Volume per atom, net spin moment per atom and density, calculated for crystals that contain lead

We calculated volume per atom, net spin moment per atom and density for 6 crystals that contain lead with r2SCAN, running VASP. The values follow. The mean atomic mass column follows directly from each formula.

\begin{tabular}{lrrrr}
\hline
crystal & volume per atom (Å³) & mean atomic mass (u) & net moment per atom (μB) & density (g/cm³) \\
\hline
Mn2PbTe2Se (Imm2) & 34.25 & 108.5 & 1.667 & 5.3 \\
CoPb (CsCl type) & 17.81 & 133.1 & 0.598 & 12.4 \\
TaFePb2O6 (Pmm2) & 13.16 & 74.7 & 0.499 & 9.4 \\
CoPb2TeO6 (Fm-3m) & 12.61 & 69.7 & 0.300 & 9.2 \\
HfRuPb2O6 (P4/mmm) & 13.22 & 79.0 & 0.204 & 9.9 \\
VPbO3 (cubic perovskite) & 11.67 & 61.2 & 0.200 & 8.7 \\
\hline
\end{tabular}

- Volume per atom and mean atomic mass tend to rise together in this table.
- The tendency fails for Mn2PbTe2Se and CoPb: volume per atom 34.25 Å³ against 17.81 Å³, mean atomic mass 108.5 u against 133.1 u. The crystal with the larger volume per atom, Mn2PbTe2Se, has the lower mean atomic mass.
- Of all entries, Mn2PbTe2Se has the largest volume per atom (34.25 Å³) and VPbO3 the smallest (11.67 Å³).